In this exercise we look at 20 crystals of space group P2/m. For each one, the maximum zone-centre phonon frequency without LO shift, band gap, density and minimum optical phonon frequency were calculated with PBEsol, using VASP 6.6.1.

```json
[
  {"crystal": "SiGe3O8", "max. phonon at Γ, no LO shift (cm⁻¹)": 861.92, "band gap (eV)": 2.2, "density (g/cm³)": 5.73, "min. optical phonon at Γ (cm⁻¹)": 165},
  {"crystal": "LuScIn2N4", "max. phonon at Γ, no LO shift (cm⁻¹)": 591.63, "band gap (eV)": 1.7, "density (g/cm³)": 8.47, "min. optical phonon at Γ (cm⁻¹)": 99},
  {"crystal": "Y2GaInN4", "max. phonon at Γ, no LO shift (cm⁻¹)": 600.87, "band gap (eV)": 1.6, "density (g/cm³)": 6.87, "min. optical phonon at Γ (cm⁻¹)": -44},
  {"crystal": "Sc2GaInN4", "max. phonon at Γ, no LO shift (cm⁻¹)": 648.35, "band gap (eV)": 1.5, "density (g/cm³)": 6.16, "min. optical phonon at Γ (cm⁻¹)": 91},
  {"crystal": "AlGaCu2O4", "max. phonon at Γ, no LO shift (cm⁻¹)": 728.60, "band gap (eV)": 1.4, "density (g/cm³)": 5.72, "min. optical phonon at Γ (cm⁻¹)": 83},
  {"crystal": "Y2AlInN4", "max. phonon at Γ, no LO shift (cm⁻¹)": 624.40, "band gap (eV)": 1.4, "density (g/cm³)": 6.29, "min. optical phonon at Γ (cm⁻¹)": 35},
  {"crystal": "Al2GaInN4", "max. phonon at Γ, no LO shift (cm⁻¹)": 689.82, "band gap (eV)": 1.4, "density (g/cm³)": 6.31, "min. optical phonon at Γ (cm⁻¹)": 132},
  {"crystal": "Ge3SnO8", "max. phonon at Γ, no LO shift (cm⁻¹)": 794.16, "band gap (eV)": 1.2, "density (g/cm³)": 6.37, "min. optical phonon at Γ (cm⁻¹)": 132},
  {"crystal": "Sc2AlGa3N6", "max. phonon at Γ, no LO shift (cm⁻¹)": 707.69, "band gap (eV)": 0.6, "density (g/cm³)": 5.73, "min. optical phonon at Γ (cm⁻¹)": 115},
  {"crystal": "CaScBiTe2Se2", "max. phonon at Γ, no LO shift (cm⁻¹)": 226.01, "band gap (eV)": 0.6, "density (g/cm³)": 5.74, "min. optical phonon at Γ (cm⁻¹)": 47},
  {"crystal": "PtSnO4", "max. phonon at Γ, no LO shift (cm⁻¹)": 753.54, "band gap (eV)": 0.5, "density (g/cm³)": 9.11, "min. optical phonon at Γ (cm⁻¹)": 125},
  {"crystal": "CaLuScTe2Se2", "max. phonon at Γ, no LO shift (cm⁻¹)": 242.64, "band gap (eV)": 0.4, "density (g/cm³)": 5.65, "min. optical phonon at Γ (cm⁻¹)": 63},
  {"crystal": "Mg2ZnCd3O6", "max. phonon at Γ, no LO shift (cm⁻¹)": 525.83, "band gap (eV)": 0.2, "density (g/cm³)": 6.41, "min. optical phonon at Γ (cm⁻¹)": -77},
  {"crystal": "AlCu", "max. phonon at Γ, no LO shift (cm⁻¹)": 326.17, "band gap (eV)": 0.0, "density (g/cm³)": 5.70, "min. optical phonon at Γ (cm⁻¹)": 99},
  {"crystal": "Al2CuRh", "max. phonon at Γ, no LO shift (cm⁻¹)": 382.22, "band gap (eV)": 0.0, "density (g/cm³)": 6.78, "min. optical phonon at Γ (cm⁻¹)": 122},
  {"crystal": "AlAg", "max. phonon at Γ, no LO shift (cm⁻¹)": 268.61, "band gap (eV)": 0.0, "density (g/cm³)": 6.92, "min. optical phonon at Γ (cm⁻¹)": 68},
  {"crystal": "AuBiTe4", "max. phonon at Γ, no LO shift (cm⁻¹)": 162.16, "band gap (eV)": 0.0, "density (g/cm³)": 8.42, "min. optical phonon at Γ (cm⁻¹)": 33},
  {"crystal": "Al7Co", "max. phonon at Γ, no LO shift (cm⁻¹)": 409.43, "band gap (eV)": 0.0, "density (g/cm³)": 3.47, "min. optical phonon at Γ (cm⁻¹)": 39},
  {"crystal": "Sn4Pb2Te3Se3", "max. phonon at Γ, no LO shift (cm⁻¹)": 143.56, "band gap (eV)": 0.0, "density (g/cm³)": 7.11, "min. optical phonon at Γ (cm⁻¹)": 23},
  {"crystal": "Ti2SiGe", "max. phonon at Γ, no LO shift (cm⁻¹)": 353.94, "band gap (eV)": 0.0, "density (g/cm³)": 5.50, "min. optical phonon at Γ (cm⁻¹)": 100}
]
```

Comparing the columns, crystals with a larger band gap mostly have a higher maximum zone-centre phonon frequency without LO shift as well. A departure from this is found for LuScIn2N4 and PtSnO4. Although the band gap of LuScIn2N4 is larger (1.7 eV versus 0.5 eV), its maximum zone-centre phonon frequency without LO shift is lower (591.63 cm⁻¹ versus 753.54 cm⁻¹). Reading down the maximum zone-centre phonon frequency without LO shift column, SiGe3O8 has the highest value at 861.92 cm⁻¹, and Sn4Pb2Te3Se3 has the lowest at 143.56 cm⁻¹.

Look at the signs in the phonon table. Any negative entry is how an imaginary frequency is written, and an imaginary frequency tells us the structure is not stable in this form.